# Films that contain gallium: band gap, ionisation energy and electron affinity

For 19 films that contain gallium, the table gives the band gap, ionisation energy and electron affinity as calculated with PBE in VASP 6.6.1. The crystal structures used here are relaxed beforehand with PBEsol.

```json
[
  {"crystal": "Al3GaO6(11-20)", "crystal structure": "R-3", "film": "4.8 Å", "band gap (eV)": 2.909, "ionisation energy (eV)": 6.863, "electron affinity (eV)": 3.954},
  {"crystal": "GaInO3(100)", "crystal structure": "C2/m", "film": "6.3 Å", "band gap (eV)": 2.027, "ionisation energy (eV)": 6.747, "electron affinity (eV)": 4.720},
  {"crystal": "LaGaO3(100)", "crystal structure": "Pnma", "film": "8.3 Å", "band gap (eV)": 2.690, "ionisation energy (eV)": 5.978, "electron affinity (eV)": 3.288},
  {"crystal": "MgGaInO4(11-20)", "crystal structure": "R3m", "film": "8.4 Å", "band gap (eV)": 1.840, "ionisation energy (eV)": 5.962, "electron affinity (eV)": 4.122},
  {"crystal": "AgGaS2(110)", "crystal structure": "I-42d", "film": "8.0 Å", "band gap (eV)": 1.722, "ionisation energy (eV)": 5.946, "electron affinity (eV)": 4.224},
  {"crystal": "LiGaO2(11-20)", "crystal structure": "R-3m", "film": "8.7 Å", "band gap (eV)": 2.633, "ionisation energy (eV)": 5.942, "electron affinity (eV)": 3.309},
  {"crystal": "GaN(110)", "crystal structure": "zinc blende", "film": "6.4 Å", "band gap (eV)": 1.652, "ionisation energy (eV)": 5.795, "electron affinity (eV)": 4.143},
  {"crystal": "Ga2Se3(010)", "crystal structure": "Cc", "film": "5.8 Å", "band gap (eV)": 1.430, "ionisation energy (eV)": 5.487, "electron affinity (eV)": 4.057},
  {"crystal": "GaInN2(11-20)", "crystal structure": "P3m1", "film": "10.1 Å", "band gap (eV)": 0.766, "ionisation energy (eV)": 5.359, "electron affinity (eV)": 4.593},
  {"crystal": "GaCuSeS(010)", "crystal structure": "Cc", "film": "11.5 Å", "band gap (eV)": 1.100, "ionisation energy (eV)": 5.209, "electron affinity (eV)": 4.109},
  {"crystal": "Al5Ga3In2N10(11-20)", "crystal structure": "–", "film": "8 Å, In at the surface", "band gap (eV)": 1.373, "ionisation energy (eV)": 5.182, "electron affinity (eV)": 3.809},
  {"crystal": "Ga5As4P(11-20)", "crystal structure": "R3m", "film": "7.9 Å", "band gap (eV)": 1.004, "ionisation energy (eV)": 5.000, "electron affinity (eV)": 3.996},
  {"crystal": "AlGaIn2As4(010)", "crystal structure": "Cm", "film": "10.4 Å", "band gap (eV)": 0.824, "ionisation energy (eV)": 4.976, "electron affinity (eV)": 4.152},
  {"crystal": "GaInAs2(11-20)", "crystal structure": "P3m1", "film": "10.3 Å", "band gap (eV)": 0.960, "ionisation energy (eV)": 4.973, "electron affinity (eV)": 4.012},
  {"crystal": "GaAs(10-10)", "crystal structure": "wurtzite", "film": "13.8 Å", "band gap (eV)": 0.826, "ionisation energy (eV)": 4.841, "electron affinity (eV)": 4.015},
  {"crystal": "Al2GaInN4(100)", "crystal structure": "I-4", "film": "9.1 Å", "band gap (eV)": 0.466, "ionisation energy (eV)": 4.722, "electron affinity (eV)": 4.256},
  {"crystal": "GaInP2(110)", "crystal structure": "Pmn2_1", "film": "10.7 Å", "band gap (eV)": 1.219, "ionisation energy (eV)": 4.674, "electron affinity (eV)": 3.455},
  {"crystal": "AlGa4Sb5(11-20)", "crystal structure": "R3m", "film": "8.7 Å", "band gap (eV)": 0.582, "ionisation energy (eV)": 4.549, "electron affinity (eV)": 3.967},
  {"crystal": "ScGaN2(10-10)", "crystal structure": "R-3m", "film": "5.4 Å", "band gap (eV)": 0.893, "ionisation energy (eV)": 3.491, "electron affinity (eV)": 2.597}
]
```

The table shows a tendency for ionisation energy and band gap to rise together. Compare GaInN2(11-20) with GaInP2(110): GaInN2(11-20) has the higher ionisation energy, 5.359 eV against 4.674 eV, while its band gap of 0.766 eV is smaller than the 1.219 eV of GaInP2(110). A mean band gap of 2.420 eV holds for the 5 crystals that contain oxygen, against 1.058 eV for the remaining ones. Al3GaO6(11-20) shows the largest band gap in the table, at 2.909 eV, while Al2GaInN4(100) has the smallest, at 0.466 eV.